Minimum direct gaps for a set of crystals that contain arsenic

The table below lists the minimum direct gaps of 11 crystals that contain arsenic, calculated with DD-r2SCANH in VASP. Before these calculations, the structures had been relaxed with r2SCAN. Unlike the other columns, the mean atomic mass is simply worked out from the formula.

\begin{tabular}{lrr}
\hline
crystal & minimum direct gap (eV) & mean atomic mass (u) \\
\hline
SrMg2AsP (P3m1) & 3.0 & 48.4 \\
Al2InAs3 (I-4m2) & 2.0 & 65.6 \\
BaMg2AsP (P3m1) & 2.6 & 58.4 \\
CaMg2AsP (P3m1) & 3.2 & 38.9 \\
AlGa4As2P3 (R3m) & 2.2 & 54.9 \\
BAs (zinc blende) & 4.0 & 42.9 \\
AlGaInAs3 (Imm2) & 1.4 & 72.7 \\
NaBeAs (P6\_3/mmc) & 2.6 & 35.6 \\
AlIn4As2P3 (R3m) & 1.3 & 72.9 \\
LiZnAs (half-Heusler) & 1.6 & 49.1 \\
AlAs (zinc blende) & 3.1 & 51.0 \\
\hline
\end{tabular}

As a rule, the mean atomic mass tends to be lower where the minimum direct gap is larger. Against the tendency, the mean atomic mass of BaMg2AsP is higher than that of LiZnAs (58.4 u against 49.1 u), even though BaMg2AsP has the larger minimum direct gap (2.6 eV against 1.6 eV). BAs has the largest minimum direct gap in the table, 4.0 eV, and AlIn4As2P3 the smallest, 1.3 eV. For CaMg2AsP 3.2 eV, SrMg2AsP 3.0 eV, BaMg2AsP 2.6 eV, where one element moves down a group, the minimum direct gap falls at every step. The mean minimum direct gap is 1.6 eV among the 3 crystals that contain indium and 2.8 eV among all others.